Density and mean nearest-neighbour distance in crystals that contain strontium

This table covers 19 crystals that contain strontium. Its columns hold the density and mean nearest-neighbour distance, which we obtain from PET-OMat-S calculations in UPET. The formula gives the mean atomic mass directly, independent of the calculations.

```
crystal                    density (g/cm³)  mean nearest-neighbour distance (Å)  mean atomic mass (u)
SrMgH4 (P4/mmm)                      2.557                                2.241                  19.3
SrAlSi (P-6m2)                       3.169                                2.782                  47.6
CsSrBr3 (P1)                         3.469                                3.196                  92.0
SrAl3Ga (F222)                       3.541                                2.808                  47.7
SrHBr (P4/nmm)                       4.169                                2.756                  56.2
SrNb2O6 (P4/mmm)                     4.758                                2.078                  41.0
SrGe2 (CdI2 type)                    4.959                                2.796                  77.6
Sr2MgMoO6 (I4/m)                     5.126                                2.085                  39.1
Ba2SrTi3O9 (P4mm)                    5.477                                2.085                  43.3
Sr2SnO4 (I4/mmm)                     5.525                                2.165                  51.1
Sr2ZnMoO6 (Fm-3m)                    5.576                                2.122                  43.3
Sr2ZrSnO6 (I4/m)                     5.716                                2.195                  48.1
Sr2HfTiO6 (Fm-3m)                    6.270                                2.158                  49.8
Sr2InPd2 (C2/c)                      6.332                                2.977                 100.6
SrLaCoO4 (Cmcm)                      6.376                                2.095                  49.9
SrAlPt (P-6m2)                       6.840                                2.797                 103.2
BaSrAl2Pt2 (Pmm2)                    7.003                                2.817                 111.5
Sr2IrO4 (I4/mmm)                     7.185                                2.136                  61.6
SrIrO3 (cubic perovskite)            8.461                                2.170                  65.6
```

We find the largest mean nearest-neighbour distance for CsSrBr3, at 3.196 Å, and the smallest mean nearest-neighbour distance for SrNb2O6, at 2.078 Å. Where the mean nearest-neighbour distance is larger, the mean atomic mass tends to be higher too. The tendency fails for SrMgH4 against SrLaCoO4: the mean nearest-neighbour distance of SrMgH4 is larger (2.241 Å versus 2.095 Å), and still its mean atomic mass is lower (19.3 u versus 49.9 u). Another exception appears when we compare SrAlSi with Sr2IrO4. Although SrAlSi shows the larger mean nearest-neighbour distance (2.782 Å against 2.136 Å for Sr2IrO4), its mean atomic mass is lower, with 47.6 u against 61.6 u. SrAlSi and SrAlPt have nearly the same mean nearest-neighbour distance, 2.782 Å and 2.797 Å, yet their mean atomic mass differs clearly: 47.6 u against 103.2 u.